# Table of maximum shift of a host atom, defect formation energy, outward shift of the neighbours and gap between filled and empty levels for point defects in crystals that contain silicon

The table below lists the maximum shift of a host atom, defect formation energy, outward shift of the neighbours and gap between filled and empty levels of 7 point defects in crystals that contain silicon. All values were calculated with PBEsol in GPAW 26.7.0.

| crystal | crystal structure | defect | max. shift of a host atom (Å) | defect formation energy (eV) | mean outward shift of neighbours (Å) | gap between filled and empty levels (eV) |
|---|---|---|---|---|---|---|
| Si2PbC3 | P3m1 | Si vacancy (site 1 of 4), cell of 35 atoms | 2.15 | 2.4 | -0.8 | 0.000 |
| Si3Ge | P2/m | Si vacancy (next to 4 Si), cell of 31 atoms | 2.11 | 2.7 | -0.6 | 0.000 |
| Si7Ge3 | Imm2 | Ge vacancy (site 1 of 2), cell of 29 atoms | 0.52 | 3.4 | -0.4 | 0.000 |
| Si | C2/m | Si vacancy (site 3 of 4), cell of 31 atoms | 0.61 | 2.6 | -0.4 | 0.158 |
| SiGe | Imm2 | Si-on-Ge antisite (site 5 of 5), cell of 30 atoms | 0.04 | 0.0 | 0.0 | 0.358 |
| Si5Ge3 | Cm | Ge-on-Si antisite (site 2 of 5), cell of 32 atoms | 0.04 | 0.0 | 0.0 | 0.445 |
| Si4Ge5Sn | Imm2 | Sn-on-Ge antisite (site 2 of 5), cell of 30 atoms | 0.13 | 0.3 | 0.1 | 0.243 |

The maximum shift of a host atom and the gap between filled and empty levels broadly run in opposite directions. The tendency does not hold for the Si vacancy in Si and the Ge vacancy in Si7Ge3. Although the maximum shift of a host atom is larger for the Si vacancy in Si, at 0.61 Å compared with 0.52 Å, its gap between filled and empty levels of 0.158 eV is larger than the 0.000 eV of the Ge vacancy in Si7Ge3.

Only neutral defects are treated. The pure elements serve as the source and sink for the atoms exchanged.